**Crystals that contain selenium: calculated Fermi velocity, mean nearest-neighbour distance and density of states near the Fermi level**

For 8 crystals that contain selenium we calculated the Fermi velocity, mean nearest-neighbour distance and density of states near the Fermi level with LDA, using GPAW 26.7.0, and the results are collected in the table below.

| crystal | structure | mean Fermi velocity (×10⁵ m/s) | mean nearest-neighbour distance (Å) | DOS within 0.2 eV of the Fermi level (states/eV per atom) |
|---|---|---|---|---|
| SeS | P4/mmm | 14.631 | 2.610 | 0.475 |
| AgSe3 | P4/mmm | 11.108 | 2.568 | 0.416 |
| ScSe | rock salt | 6.855 | 2.670 | 0.569 |
| Zn2TeSe | R-3m | 6.429 | 2.665 | 0.321 |
| WSe3 | ReO3 type | 6.201 | 2.426 | 0.684 |
| TaSe2 | CdI2 type | 5.908 | 2.567 | 0.474 |
| MgCuSe2 | P-6m2 | 3.929 | 2.481 | 0.422 |
| NbSeS | R3m | 2.376 | 2.481 | 0.872 |

Of all the crystals listed, SeS has the highest Fermi velocity (14.631 ×10⁵ m/s) and NbSeS the lowest (2.376 ×10⁵ m/s). On the whole, crystals with a larger mean nearest-neighbour distance also tend to have a higher Fermi velocity, although the trend is not without exceptions. A counterexample is ScSe, whose mean nearest-neighbour distance (2.670 Å) is larger than that of SeS (2.610 Å) but whose Fermi velocity (6.855 ×10⁵ m/s) is lower than the value for SeS (14.631 ×10⁵ m/s). Although the mean nearest-neighbour distance is almost identical for AgSe3 (2.568 Å) and TaSe2 (2.567 Å), the Fermi velocity is 11.108 ×10⁵ m/s for the former and 5.908 ×10⁵ m/s for the latter.